## Table of elastic constant C44, elastic constant C13 and shear modulus: crystals that contain palladium

Calculations with MACE-MPA-0 in MACE give the elastic constant C44, elastic constant C13 and shear modulus of the 16 crystals that contain palladium collected in the table.

| crystal | structure | C44 (GPa) | C13 (GPa) | shear modulus (GPa) |
|---|---|---|---|---|
| HfTiZnPd | P4/mmm | 58 | 98 | 33.50 |
| CuPd3 | I4/mmm | 78 | 125 | 49.38 |
| Co3Pd2 | I4/mmm | 115 | 144 | 84.58 |
| GaCo6PdN2 | P4/mmm | 61 | 170 | 73.69 |
| Ag4Hg4Pd | I4/mmm | 14 | 59 | 12.23 |
| Mn2Ni3Pd3N2 | P4mm | 40 | 116 | 52.13 |
| FePd3Pt4 | P-4m2 | 97 | 185 | 73.31 |
| Ni5Pd3 | I4/mmm | 117 | 157 | 80.33 |
| NiPdRuSi6 | P3m1 | 29 | 148 | 19.13 |
| Co2Ni2PdPt3 | P4mm | 120 | 176 | 90.55 |
| FePd4 | R-3m | 48 | 97 | 55.27 |
| Hg4Pd5 | I4/mmm | 37 | 81 | 27.71 |
| BaPd2SbP | P4mm | 27 | 42 | 21.88 |
| Ni3Pd3Sb2 | I-4m2 | 60 | 122 | 43.18 |
| CoPdSiGe | P4mm | 70 | 111 | 44.33 |
| SrZrPd4Si4 | P4mm | 38 | 103 | 32.26 |

The shear modulus ranges from 12.23 GPa for Ag4Hg4Pd to 90.55 GPa for Co2Ni2PdPt3. Crystals with a higher elastic constant C44 mostly have a higher shear modulus as well.

The tendency has exceptions. One is Ni3Pd3Sb2, which has a higher elastic constant C44 than Mn2Ni3Pd3N2 (60 GPa against 40 GPa) but a shear modulus of 43.18 GPa, lower than the 52.13 GPa of Mn2Ni3Pd3N2. Among the crystals listed, 4 contain cobalt. Their shear modulus averages 73.29 GPa, compared with 41.69 GPa for the others.